Point defects in crystals that contain silicon: substitution energy, gap between filled and empty levels and maximum atomic spin moment

The table below lists the substitution energy, gap between filled and empty levels and maximum atomic spin moment of 6 point defects in crystals that contain silicon, as calculated with LDA in Quantum ESPRESSO 7.5.

```
crystal    crystal structure                      defect  substitution energy (eV)  gap between filled and empty levels (eV)  max. spin moment of an atom (μB)
Si2N2O                Cmc2_1   F-doped, cell of 30 atoms                       4.0                                     0.000                               0.1
SiO2                P4_12_12   B-doped, cell of 24 atoms                       4.2                                     0.132                               0.2
Si2GeO6                   C2  Ga-doped, cell of 36 atoms                       2.2                                     0.000                               0.1
Si3Ge3N8                  Pm   C-doped, cell of 28 atoms                       3.6                                     0.314                               0.4
Mg2SiGeN4                 Pc   C-doped, cell of 32 atoms                       4.6                                     0.209                               0.3
MgSiO3                  C2/m   N-doped, cell of 30 atoms                       5.9                                     0.258                               0.5
```

A general tendency may be observed here: the larger the maximum atomic spin moment, the larger, as a rule, the gap between filled and empty levels. Consider, as a counterexample, N-doped MgSiO3 and C-doped Si3Ge3N8. The maximum atomic spin moment is 0.5 μB for N-doped MgSiO3 and 0.4 μB for C-doped Si3Ge3N8, whereas the gap between filled and empty levels is 0.258 eV and 0.314 eV, so the gap between filled and empty levels of N-doped MgSiO3 is smaller despite its larger maximum atomic spin moment.

The defect energies are for neutral defects, with atoms exchanged with the pure elements.